Minimum direct gaps of crystals of space group R3 that contain oxygen

The table lists the minimum direct gaps of 16 crystals of space group R3 that contain oxygen, as calculated with PBE0@PBE in GPAW 26.7.0. The crystal structures were relaxed beforehand with PBE. Mean atomic masses are obtained from the formulas alone and were not calculated.

\begin{tabular}{lrr}
\hline
crystal & mean atomic mass (u) & minimum direct gap (eV) \\
\hline
Al3GaO6 & 25 & 7.1 \\
MgZnSiGeO6 & 29 & 6.0 \\
Al3InO6 & 29 & 6.0 \\
MgHfZnSiO6 & 39 & 6.6 \\
Mg2HfGeO6 & 40 & 6.5 \\
Li2TaSbO6 & 41 & 5.6 \\
LaYAlGaO6 & 42 & 7.0 \\
LiNbWO6 & 42 & 5.3 \\
HfZn2SiO6 & 43 & 5.9 \\
Sn3PO4F3 & 46 & 5.7 \\
LiTaNbAgO6 & 48 & 5.0 \\
NaLiTa2O6 & 49 & 5.9 \\
K2BiSbO6 & 50 & 3.7 \\
ZnCdSn2O6 & 51 & 3.5 \\
Ga2InBiO6 & 56 & 4.3 \\
AlBi3O6 & 75 & 4.3 \\
\hline
\end{tabular}

The minimum direct gap is mostly smaller where the mean atomic mass is higher. Against this trend, the minimum direct gap of LaYAlGaO6 (7.0 eV) is larger than that of MgZnSiGeO6 (6.0 eV), even though the mean atomic mass of LaYAlGaO6 (42 u) is higher than that of MgZnSiGeO6 (29 u).

A mean minimum direct gap of 4.1 eV is found for the 3 crystals that contain bismuth, compared with 5.9 eV for the remainder. The minimum direct gap ranges from 3.5 eV for ZnCdSn2O6 to 7.1 eV for Al3GaO6.